**A table of density of states near the Fermi level and net spin moment per atom for crystals that contain cobalt**

We calculated the density of states near the Fermi level and net spin moment per atom of 17 crystals that contain cobalt with WC, using Quantum ESPRESSO, and collected the results in the table. The structures themselves were relaxed with PBE, not with the method used for the values.

| crystal | structure | DOS within 0.2 eV of the Fermi level (states/eV per atom) | net moment per atom (μB) |
|---|---|---|---|
| CoNi2Pt | P4mm | 1.3 | 0.876 |
| Fe3Co2Ni | P4/mmm | 1.0 | 2.097 |
| Mn3CoSi4 | R3 | 0.7 | 0.217 |
| CoRh | WC type | 1.1 | 1.251 |
| CoCuAg2 | P-6m2 | 0.8 | 0.452 |
| CoNiGe | P3m1 | 0.8 | 0.140 |
| Ti6CoCu | P-6m2 | 1.4 | 0.000 |
| MnCoB2 | Pmn2_1 | 0.5 | 0.491 |
| Co3Pd | R-3m | 1.2 | 1.359 |
| Cr6CoCu | P-6m2 | 1.5 | 0.113 |
| Co4N | Pm-3m | 1.4 | 1.253 |
| Co2Cu4PdPt | P4mm | 0.8 | 0.504 |
| Co3Ru | P-6m2 | 1.2 | 1.137 |
| Al2CoNi | P4/mmm | 0.5 | 0.128 |
| Fe5Co4Pt | P4/mmm | 0.7 | 2.149 |
| Co2NiCu3 | P4/mmm | 1.1 | 0.625 |
| MnCo3 | P-6m2 | 1.3 | 0.914 |

Among these crystals, Ti6CoCu has the smallest net spin moment per atom (0.000 μB) and Fe5Co4Pt the largest (2.149 μB). In this table, density of states near the Fermi level and net spin moment per atom show no clear relation. Mean net spin moment per atom: 0.339 μB for the 5 crystals that contain copper, 1.001 μB for all others.